Computed maximum shift of a host atom and outward shift of the neighbours for a set of indium vacancies

Each of the 8 indium vacancies in the table has its maximum shift of a host atom and outward shift of the neighbours from a calculation with MACE-MPA-0, run in MACE 0.3.16.

```
crystal    crystal structure                                                defect  max. shift of a host atom (Å)  mean outward shift of neighbours (Å)
ScInO3              P6_3/mmc                          In vacancy, cell of 29 atoms                            1.3                                 1.269
In4Te3                  R-3m  In vacancy (next to 3 In and 3 Te), cell of 27 atoms                            0.3                                 0.056
VInC2                   P3m1                          In vacancy, cell of 35 atoms                            0.1                                 0.051
AlIn2As2P               Imm2                          In vacancy, cell of 29 atoms                            0.5                                -0.309
In4As3P                  R3m            In vacancy (site 4 of 4), cell of 31 atoms                            0.3                                -0.305
Sc2InN3                 C2/m                          In vacancy, cell of 23 atoms                            0.1                                 0.094
InAgSe2                I-42d                          In vacancy, cell of 31 atoms                            0.3                                -0.169
Sc3InN4               I4/mmm                          In vacancy, cell of 31 atoms                            0.1                                 0.064
```

Of all entries, the In vacancy in ScInO3 shows the largest outward shift of the neighbours and the In vacancy in AlIn2As2P the smallest outward shift of the neighbours. Knowing the outward shift of the neighbours of a crystal here says little about its maximum shift of a host atom. For the outward shift of the neighbours, the mean is 0.476 Å over the 3 crystals that contain scandium and -0.135 Å over all others.